Table of volume per atom and formation energy for crystals of space group P4/mmm that contain fluorine

Calculated with MS2 in GPAW 26.7.0, the volume per atom and formation energy of 7 crystals of space group P4/mmm that contain fluorine are set out below. The mean atomic mass is not a calculated result but follows from the formula.

```
crystal,volume per atom (Å³),formation energy (eV/atom),mean atomic mass (u)
YHF2,20.03,-2.82,32
ScHF2,15.83,-2.72,21
HfTeF2,23.46,-2.35,86
NbSF2,19.41,-2.00,41
GaHF2,12.66,-1.55,27
InHF2,16.34,-1.52,38
SbHF2,19.46,-1.17,40
```

- On the whole, a larger volume per atom goes with a higher mean atomic mass.
- Compare YHF2 with NbSF2: the volume per atom is 20.03 Å³ for YHF2 and 19.41 Å³ for NbSF2, so larger for YHF2, whereas the mean atomic mass of YHF2, 32 u, is lower than that of NbSF2, 41 u.
- Of the crystals listed, HfTeF2 has the largest volume per atom (23.46 Å³) and GaHF2 the smallest volume per atom (12.66 Å³).